# Density and lattice parameter a of selected crystals of space group P-4m2

The table below lists density and lattice parameter a for 7 crystals of space group P-4m2, calculated with EAM in LAMMPS 22 Jul 2025. Not all of these crystals are necessarily makeable. The calculations don't address that, and some exist only on paper.

| crystal | density (g/cm³) | a (Å) |
|---|---|---|
| Fe2Co2Ni7Cu | 8.74 | 3.5468 |
| Fe3Co2Ni3 | 8.53 | 3.5789 |
| Fe3Co2Cu7 | 8.58 | 3.6234 |
| Co3Cu3Pt2 | 13.29 | 3.6246 |
| FeNi3Pd3Pt | 11.94 | 3.7169 |
| AlFeCo3Pd3 | 9.00 | 3.7759 |
| Cu2Ag3Au3 | 13.74 | 3.9931 |

Lattice parameter a ranges from 3.5468 Å for Fe2Co2Ni7Cu to 3.9931 Å for Cu2Ag3Au3. In most cases, the crystal with the larger lattice parameter a also has the higher density. AlFeCo3Pd3 goes against this: its lattice parameter a is larger than that of Co3Cu3Pt2 (3.7759 Å against 3.6246 Å), yet its density is lower (9.00 g/cm³ against 13.29 g/cm³). With lattice parameter a at 3.6234 Å and 3.6246 Å, Fe3Co2Cu7 and Co3Cu3Pt2 are almost equal there, yet their density differs: 8.58 g/cm³ against 13.29 g/cm³.